This table holds calculated values, not measured ones: the minimum direct gaps of 9 crystals that contain aluminium, obtained with HSE06 in PySCF 2.15.1. The geometries were fixed in advance by a relaxation with PBE, and these calculations used them as they were. Unlike the other columns, the mean atomic mass follows from the formula alone.

```
crystal            minimum direct gap (eV)  mean atomic mass (u)
AlN (P6_3/mmc)                       4.749                  20.5
GaAl3N4 (Pmm2)                       4.508                  25.8
AlCl3 (ReO3 type)                    2.568                  33.3
AlGaInN3 (P3m1)                      1.710                  42.3
LaAlO3 (P3m1)                        3.885                  42.8
AlGaInP3 (P3m1)                      1.699                  50.7
AlGa2As3 (P3m1)                      1.208                  65.2
AlGaInAs3 (P3m1)                     0.523                  72.7
AlGaInSb3 (P3m1)                     0.174                  96.1
```

Crystals with a higher mean atomic mass mostly have a smaller minimum direct gap. The tendency does not hold for LaAlO3 and AlCl3. The mean atomic mass of LaAlO3 is 42.8 u and that of AlCl3 is 33.3 u, but the minimum direct gap of LaAlO3, 3.885 eV, is larger than the 2.568 eV of AlCl3. The mean atomic mass of AlGaInN3 (42.3 u) is close to that of LaAlO3 (42.8 u). Their minimum direct gaps, however, differ clearly, at 1.710 eV and 3.885 eV. The 4 crystals that contain indium have a mean minimum direct gap of 1.026 eV, the others one of 3.384 eV. The series AlGaInN3 1.710 eV, AlGaInP3 1.699 eV, AlGaInAs3 0.523 eV, AlGaInSb3 0.174 eV differs in a single element, taken from successive rows of one group, and the minimum direct gap shrinks from each member to the next.